The following table gives calculated values for 11 crystals that contain rhenium. The volume per atom and net spin moment per atom were computed with PBE+D3(BJ), and all runs were performed with VASP 6.6.1. These calculations leave open whether all of the crystals can actually be made, and some of them have so far existed only on paper.

| crystal | structure | volume per atom (Å³) | net moment per atom (μB) |
|---|---|---|---|
| HfReWMoSe8 | Pmm2 | 20.4 | 0.01 |
| TaReW2Se8 | P-6m2 | 20.2 | 0.00 |
| ZrReS4 | P-6m2 | 19.4 | 0.00 |
| Nb2Re2Se3S5 | P3m1 | 18.7 | 0.03 |
| ReMo2SnS8 | P-6m2 | 18.5 | 0.03 |
| ReMo3Se3S5 | P3m1 | 18.2 | 0.04 |
| Re3WSe4S4 | P-6m2 | 18.0 | 0.02 |
| ReW3Se2S6 | P3m1 | 18.0 | 0.04 |
| Nb2ReWS8 | P3m1 | 17.9 | 0.04 |
| TiReS4 | P-3m1 | 17.7 | 0.07 |
| NbReMo2S8 | P-6m2 | 17.6 | 0.03 |

Crystals with a larger net spin moment per atom tend to have a smaller volume per atom, although the relation is not strict. The comparison of ReMo3Se3S5 with NbReMo2S8 runs against this tendency. Although the net spin moment per atom of ReMo3Se3S5 is larger, at 0.04 μB compared with 0.03 μB, its volume per atom of 18.2 Å³ is larger than the 17.6 Å³ of NbReMo2S8. The values of volume per atom are bounded by those of HfReWMoSe8 and NbReMo2S8, at 20.4 Å³ and 17.6 Å³ respectively.